### Table of density of states near the Fermi level and maximum atomic spin moment for point defects in crystals that contain tungsten

For 6 point defects in crystals that contain tungsten, the table gives the density of states near the Fermi level and maximum atomic spin moment as calculated with r2SCAN in the unnamed plane-wave code. The structures come from an earlier relaxation with PBE+D3(BJ).

```json
[
  {"crystal": "VWO4", "crystal structure": "P-6m2", "defect": "As-doped, cell of 24 atoms", "DOS within 0.4 eV of the Fermi level (states/eV per atom)": 0.28, "max. spin moment of an atom (μB)": 0.62},
  {"crystal": "V2W2Te3S5", "crystal structure": "Cm", "defect": "S vacancy (site 2 of 5), cell of 23 atoms", "DOS within 0.4 eV of the Fermi level (states/eV per atom)": 0.39, "max. spin moment of an atom (μB)": 0.76},
  {"crystal": "VWSeS3", "crystal structure": "P3m1", "defect": "Se vacancy, cell of 23 atoms", "DOS within 0.4 eV of the Fermi level (states/eV per atom)": 0.26, "max. spin moment of an atom (μB)": 0.86},
  {"crystal": "VWS4", "crystal structure": "P-6m2", "defect": "V-on-W antisite, cell of 24 atoms", "DOS within 0.4 eV of the Fermi level (states/eV per atom)": 0.27, "max. spin moment of an atom (μB)": 0.88},
  {"crystal": "NbWS4", "crystal structure": "P-6m2", "defect": "V-doped, cell of 24 atoms", "DOS within 0.4 eV of the Fermi level (states/eV per atom)": 0.22, "max. spin moment of an atom (μB)": 1.16},
  {"crystal": "NbWTeSe3", "crystal structure": "P3m1", "defect": "V-doped, cell of 24 atoms", "DOS within 0.4 eV of the Fermi level (states/eV per atom)": 0.25, "max. spin moment of an atom (μB)": 1.46}
]
```

The density of states near the Fermi level ranges from 0.22 states/eV per atom for V-doped NbWS4 to 0.39 states/eV per atom for the S vacancy in V2W2Te3S5. The density of states near the Fermi level and the maximum atomic spin moment mostly move in opposite directions in this table. Compare the S vacancy in V2W2Te3S5 and As-doped VWO4. The density of states near the Fermi level of the S vacancy in V2W2Te3S5 is higher, 0.39 states/eV per atom against 0.28 states/eV per atom, but its maximum atomic spin moment is larger: 0.76 μB against 0.62 μB.